Films with (100) faces: calculated work function and density of states near the Fermi level

This table holds calculated values, not measured ones: the work function and density of states near the Fermi level of 11 films with (100) faces, obtained with PBEsol in VASP.

```
crystal        crystal structure                    film  work function (eV)  DOS within 0.2 eV of the Fermi level (states/eV per atom)
Ti2BC(100)                P2_1/m                  13.1 Å                3.22                                                       0.29
WAs2(100)                   C2/m                   4.0 Å                4.59                                                       0.62
MgMnGe(100)                    –  8 Å, Mg at the surface                4.29                                                       0.66
CaMnBi2(100)              P4/nmm                   6.8 Å                3.69                                                       0.69
WMo3C4(100)                 Imm2                   4.3 Å                4.37                                                       0.69
FeCoB2(100)                I-4m2                   4.4 Å                5.03                                                       0.70
VS2(100)                  rutile                   8.5 Å                5.68                                                       0.93
ThFe2Si2(100)             I4/mmm                   8.0 Å                4.33                                                       1.03
Fe2Ni3(100)                 C2/m                   3.6 Å                4.74                                                       1.18
TaWMo(100)                  I4mm                   4.8 Å                3.89                                                       1.20
ReMo4(100)                  C2/m                   6.4 Å                4.31                                                       1.23
```

I find the largest work function for VS2(100), 5.68 eV, and the smallest for Ti2BC(100), 3.22 eV. Knowing the work function of a crystal in this table tells me little about its density of states near the Fermi level.